**The band gap and effective electron mass of crystals that contain titanium**

For 7 crystals that contain titanium, the table gives the band gap and effective electron mass as GLLB-SC calculations in GPAW yield them. All calculations start from structures that PBEsol had already relaxed. The formula alone determines the mean atomic mass, so this column is not a calculated result.

| crystal | structure | mean atomic mass (u) | band gap (eV) | electron mass (mₑ) |
|---|---|---|---|---|
| TiC | zinc blende | 30 | 1.22 | 0.53 |
| Ti2Pt2SiGe | R3m | 98 | 1.48 | 0.59 |
| TiSi2C3 | Cmc2_1 | 23 | 2.00 | 0.59 |
| Ti2N2O | Cmc2_1 | 28 | 3.84 | 1.02 |
| BaSrTi2O6 | Fm-3m | 42 | 3.84 | 0.75 |
| TiO2 | I4_1/amd | 27 | 4.26 | 0.80 |
| HfTiO4 | I4_1md | 48 | 4.54 | 1.73 |

The effective electron mass and the band gap mostly rise together in this table. Ti2N2O and TiO2 run against this trend: Ti2N2O has the larger effective electron mass (1.02 mₑ against 0.80 mₑ), yet its band gap is smaller, 3.84 eV against 4.26 eV. At the top of the range in band gap stands HfTiO4 with 4.54 eV. At the bottom stands TiC with 1.22 eV.